What follows is a table of band gap and mean nearest-neighbour distance for 7 crystals that contain zinc, computed with WC in SIESTA 5.4.2. Only the mean atomic mass is not a calculated value here. It is taken from the formula of each crystal.

```
crystal	structure	mean atomic mass (u)	band gap (eV)	mean nearest-neighbour distance (Å)
ScZn2Al2InO8	Pm	33.7	2.47	1.94
Zn3Be2Se2S3	R3m	46.8	2.16	2.27
Zn2SeS	P-4m2	60.4	1.65	2.38
Li2ZnCdP2	R3m	42.3	0.98	2.50
ZnAlSbTe	R3m	85.4	1.19	2.65
MgZnGeSb2	P-6m2	81.2	0.00	2.68
TiZn3	Cu3Au type	61.0	0.00	2.72
```

- With a mean nearest-neighbour distance of 2.65 Å, ZnAlSbTe is very close to MgZnGeSb2 at 2.68 Å. Even so, the band gap of ZnAlSbTe is 1.19 eV, clearly apart from the 0.00 eV of MgZnGeSb2.
- The mean nearest-neighbour distance and the band gap mostly move in opposite directions here, with a larger mean nearest-neighbour distance usually meaning a smaller band gap.
- An example that does not fit is ZnAlSbTe, whose mean nearest-neighbour distance of 2.65 Å is larger than the 2.50 Å of Li2ZnCdP2, while its band gap, at 1.19 eV, is larger than the 0.98 eV of Li2ZnCdP2.